**Computed ionisation energy, electron affinity and band gap for films that contain magnesium**

Here are the ionisation energy, electron affinity and band gap I calculated for 13 films that contain magnesium, using r2SCAN as implemented in the unnamed code.

```json
[
  {"crystal": "BaMgF4(010)", "crystal structure": "Cmc2_1", "film": "7.3 Å", "ionisation energy (eV)": 8.741, "electron affinity (eV)": 1.1, "band gap (eV)": 7.7},
  {"crystal": "MgTiO3(11-20)", "crystal structure": "R3c", "film": "7.6 Å", "ionisation energy (eV)": 7.259, "electron affinity (eV)": 3.8, "band gap (eV)": 3.5},
  {"crystal": "MgCdSeS(11-20)", "crystal structure": "P3m1", "film": "4.2 Å", "ionisation energy (eV)": 6.614, "electron affinity (eV)": 3.4, "band gap (eV)": 3.3},
  {"crystal": "Mg2Hg2SeS3(11-20)", "crystal structure": "R3m", "film": "8.4 Å", "ionisation energy (eV)": 6.262, "electron affinity (eV)": 4.3, "band gap (eV)": 2.0},
  {"crystal": "MgGeP2(010)", "crystal structure": "Pna2_1", "film": "4.1 Å", "ionisation energy (eV)": 5.959, "electron affinity (eV)": 4.2, "band gap (eV)": 1.8},
  {"crystal": "MgTe(10-10)", "crystal structure": "NiAs type", "film": "7.2 Å", "ionisation energy (eV)": 5.903, "electron affinity (eV)": 3.9, "band gap (eV)": 2.0},
  {"crystal": "Mg2CdHgTe4(11-20)", "crystal structure": "P3m1", "film": "9.2 Å", "ionisation energy (eV)": 5.685, "electron affinity (eV)": 3.7, "band gap (eV)": 2.0},
  {"crystal": "MgZnSe2(10-10)", "crystal structure": "R-3m", "film": "5.5 Å", "ionisation energy (eV)": 5.229, "electron affinity (eV)": 3.9, "band gap (eV)": 1.3},
  {"crystal": "Mg2ZnSi3N6(010)", "crystal structure": "Cm", "film": "4.6 Å", "ionisation energy (eV)": 5.183, "electron affinity (eV)": 3.7, "band gap (eV)": 1.5},
  {"crystal": "Mg4ZnO5(010)", "crystal structure": "Immm", "film": "4.2 Å", "ionisation energy (eV)": 5.162, "electron affinity (eV)": 1.9, "band gap (eV)": 3.2},
  {"crystal": "Mg3ZnO4(11-20)", "crystal structure": "R-3m", "film": "6.0 Å", "ionisation energy (eV)": 4.951, "electron affinity (eV)": 2.9, "band gap (eV)": 2.0},
  {"crystal": "MgZn4O5(100)", "crystal structure": "C2/m", "film": "17.4 Å", "ionisation energy (eV)": 4.868, "electron affinity (eV)": 4.7, "band gap (eV)": 0.2},
  {"crystal": "Ba2MgAs2(100)", "crystal structure": "Cmc2_1", "film": "9.1 Å", "ionisation energy (eV)": 3.290, "electron affinity (eV)": 2.5, "band gap (eV)": 0.8}
]
```

The band gap ranges from 0.2 eV for MgZn4O5(100) up to 7.7 eV for BaMgF4(010). The band gap and the ionisation energy broadly go together here, so that a larger band gap usually comes with a higher ionisation energy. Not every pair fits, though. Mg4ZnO5(010) has a band gap of 3.2 eV and MgGeP2(010) one of 1.8 eV, so Mg4ZnO5(010) is the one with the larger band gap, and still its ionisation energy of 5.162 eV is lower than the 5.959 eV of MgGeP2(010).